For 11 films with (001) faces, the surface energy, density of states near the Fermi level and mean nearest-neighbour distance were obtained from r2SCAN calculations carried out with the unnamed code, and the results are collected in the following table.

| crystal | crystal structure | film | surface energy (J/m²) | DOS within 0.2 eV of the Fermi level (states/eV per atom) | mean nearest-neighbour distance (Å) |
|---|---|---|---|---|---|
| NbNi4P2(001) | P4_2/mnm | 3.5 Å | 2.11 | 0.8 | 2.284 |
| TiSi(001) | Pnma | 10.0 Å | 2.58 | 0.8 | 2.456 |
| WMoC(001) | P2_12_12 | 18.1 Å | 3.34 | 0.5 | 2.086 |
| ThN(001) | rock salt | 10.2 Å | 1.22 | 0.4 | 2.399 |
| TiN(001) | rock salt | 6.3 Å | 1.48 | 0.4 | 2.054 |
| InAu3Sb2(001) | I4/mmm | 8.6 Å | 0.25 | 0.4 | 2.759 |
| Ti6CN5(001) | Cmmm | 19.2 Å | 1.37 | 0.4 | 2.089 |
| Al(001) | fcc | 22.1 Å | 1.14 | 0.4 | 2.815 |
| NiSi(001) | P2_13 | 6.8 Å | 0.95 | 0.4 | 2.297 |
| Cu2AgSn(001) | Cmcm | 11.0 Å | 0.88 | 0.3 | 2.685 |
| Mg2ZnSi2(001) | P2/c | 10.0 Å | 0.76 | 0.1 | 2.566 |

- The surface energy is highest for WMoC(001), with 3.34 J/m², and lowest for InAu3Sb2(001), with 0.25 J/m².
- As a rule, those crystals whose surface energy is higher also have a density of states near the Fermi level that is higher.
- An exception is Cu2AgSn(001) compared with InAu3Sb2(001). Its surface energy is higher: 0.88 J/m² versus 0.25 J/m². Its density of states near the Fermi level is lower: 0.3 states/eV per atom versus 0.4 states/eV per atom.